# Minimum direct gaps of crystals that contain zinc

The table below lists the minimum direct gaps of 14 crystals that contain zinc, as calculated with HSE06@PBE in GPAW 26.7.0. The crystal structures had been relaxed with PBEsol before these calculations were performed. Unlike the other columns, the mean atomic mass is obtained from the formula alone and not from the calculations.

```
crystal           minimum direct gap (eV)  mean atomic mass (u)
ZnCdC4S4N4 (I-4)                      5.0                 29.29
Li2ZnGeO4 (C2/m)                      4.8                 26.99
Ta2ZnCdO7 (Imma)                      3.8                 59.24
MgZn2S3 (P3m1)                        3.5                 41.87
ZnGeN2 (I-42d)                        3.0                 41.51
MgZnCd2S4 (Cm)                        2.7                 55.34
MgZn3Se4 (I-42m)                      2.6                 67.04
Zn5Te2S3 (C2)                         2.5                 67.83
ZnBe2Cd3Te6 (P1)                      2.2                 98.85
Zn3CdO4 (Pm)                          2.0                 46.57
MgZn2CdTe4 (Pm)                       1.9                 97.23
KZnP (P-6m2)                          1.8                 45.15
ZnIn2Se4 (I-4)                        1.8                 87.27
ZnHgS2 (P6_3mc)                       1.4                 82.52
```

Of all entries, the minimum direct gap is largest for ZnCdC4S4N4 and smallest for ZnHgS2, the values being 5.0 eV and 1.4 eV respectively. Taken as a whole, the data suggest that a larger minimum direct gap is usually accompanied by a lower mean atomic mass. One departure from this pattern concerns Zn5Te2S3 and KZnP. The minimum direct gap of Zn5Te2S3 is larger (2.5 eV against 1.8 eV), while its mean atomic mass is higher (67.83 u against 45.15 u).